Calculations with PET-MAD-S 1.6, carried out in UPET 0.3.1, provided the bulk modulus, shear modulus and lattice parameter c of the 10 crystals with the rutile structure given in the table.

\begin{tabular}{lrrr}
\hline
crystal & bulk modulus (GPa) & shear modulus (GPa) & c (Å) \\
\hline
Ag2B & 73.7 & 11.4 & 3.546 \\
HfO2 & 223.5 & 108.7 & 3.230 \\
SnO2 & 201.5 & 98.5 & 3.206 \\
Mg2B & 58.2 & 31.5 & 3.185 \\
MgH2 & 51.5 & 35.3 & 3.008 \\
TiO2 & 216.5 & 117.9 & 2.951 \\
NbO2 & 226.0 & 47.9 & 2.912 \\
GeO2 & 237.5 & 147.1 & 2.870 \\
WO2 & 275.7 & 151.5 & 2.687 \\
SiO2 & 288.9 & 221.7 & 2.667 \\
\hline
\end{tabular}

The lattice parameter c is largest for Ag2B (3.546 Å) and smallest for SiO2 (2.667 Å). The lattice parameters c and shear moduli in the table are broadly anticorrelated: crystals with a larger lattice parameter c mostly show a lower shear modulus. This trend is not followed by HfO2 and MgH2. For HfO2, the lattice parameter c is 3.230 Å and the shear modulus is 108.7 GPa, while for MgH2 they are 3.008 Å and 35.3 GPa. Thus the lattice parameter c of HfO2 is larger, but its shear modulus is higher.